## Density of states near the Fermi level and change in volume per atom for a set of point defects in crystals that contain carbon

The table below lists the density of states near the Fermi level and change in volume per atom of 12 point defects in crystals that contain carbon, as calculated with PBEsol in VASP.

```
crystal    crystal structure                      defect  DOS within 0.4 eV of the Fermi level (states/eV per atom)  change in volume (%)
Hf2TiC2N                I4mm  Mo-doped, cell of 30 atoms                                                       0.23                  -1.1
Hf2MoSiC4               P3m1  Ta-doped, cell of 32 atoms                                                       0.53                  -0.9
Ti2AlC              P6_3/mmc                    12.5% Ge                                                       0.37                  -0.7
Ti2Nb2CN3             I4/mmm  Ta-doped, cell of 32 atoms                                                       0.43                   0.0
Zr5Al2C3                R-3m                    16.7% Sn                                                       0.32                   0.4
TaNbC2                  P3m1  Zr-doped, cell of 48 atoms                                                       0.32                   0.6
MoSiC2                  P3m1  Ga-doped, cell of 48 atoms                                                       0.39                   0.8
Ti2GaC              P6_3/mmc                     12.5% B                                                       0.41                   0.9
Zr2Hf2CN3               R-3m  Sn-doped, cell of 32 atoms                                                       0.29                   1.6
LuNi2B2C              I4/mmm                      10% Al                                                       0.42                   1.7
Ti3CN2                 P-3m1  Sn-doped, cell of 24 atoms                                                       0.36                   2.8
Si2GeC                Pmn2_1                    12.5% In                                                       0.10                   5.4
```

At the upper end of the density of states near the Fermi level values stands Ta-doped Hf2MoSiC4, with 0.53 states/eV per atom. At the lower end stands Si2GeC with 12.5% In, with 0.10 states/eV per atom. The values of the change in volume per atom and of the density of states near the Fermi level appear largely unrelated in the present selection.